Computed net spin moments per atom across crystals of four elements

For 8 crystals of four elements I computed the net spin moments per atom with LDA in FLEUR MaX-R8.1, and the results are collected in the table below. The geometries used here come from an earlier relaxation with PBE. The mean atomic mass is included for reference and follows from the formula, not from any calculation.

```
crystal,net moment per atom (μB),mean atomic mass (u)
Hf3VCN3 (Amm2),0.026,80.1
MnFeNi5Pt (Immm),1.179,74.9
MnCoNiPd (Pmmm),1.357,69.7
Zr2VRu3Si3 (Amm2),0.000,69.0
AlFeNiAg (F-43m),0.752,62.3
HfCrMoN3 (I4mm),0.286,61.4
Ba2NiMoO6 (Fm-3m),0.200,52.5
TaNb2VO8 (P2/m),0.202,45.5
```

Looking at the net spin moment per atom, the extremes are MnCoNiPd at 1.357 μB and Zr2VRu3Si3 at 0.000 μB. The net spin moment per atom does not follow the mean atomic mass in any clear way in this set.